### Results for crystals of space group P-6m2: mean nearest-neighbour distance, maximum zone-centre phonon frequency without LO shift and formation energy

The following table gives 14 crystals of space group P-6m2 together with their mean nearest-neighbour distance, maximum zone-centre phonon frequency without LO shift and formation energy, as obtained from PET-MAD-S 1.6+D3(BJ) calculations run in UPET.

| crystal | mean nearest-neighbour distance (Å) | max. phonon at Γ, no LO shift (cm⁻¹) | formation energy (eV/atom) |
|---|---|---|---|
| MoSnS4 | 2.50 | 412 | -0.590 |
| Al2PN | 2.09 | 755 | -0.022 |
| Lu2BeP2S | 2.35 | 919 | -1.211 |
| MgZnAsF | 2.33 | 355 | -1.425 |
| MgZnSe2 | 2.51 | 322 | -1.022 |
| WSeS | 2.47 | 426 | -0.808 |
| MoSeS | 2.46 | 433 | -0.901 |
| InSe | 2.64 | 233 | -0.670 |
| GaSe | 2.45 | 305 | -0.690 |
| Y5AlP6 | 2.69 | 383 | -1.348 |
| ZnPbTe2 | 2.77 | 230 | -0.264 |
| B2PN | 1.68 | 1392 | 0.092 |
| WMoSe4 | 2.53 | 355 | -0.690 |
| Al2SeS | 2.38 | 459 | -0.926 |

Crystals with a higher maximum zone-centre phonon frequency without LO shift tend to have a smaller mean nearest-neighbour distance, although the trend is not strict. Look at MoSeS and MgZnAsF to see that the rule is not strict: MoSeS has a higher maximum zone-centre phonon frequency without LO shift (433 cm⁻¹ against 355 cm⁻¹), but a larger mean nearest-neighbour distance (2.46 Å against 2.33 Å).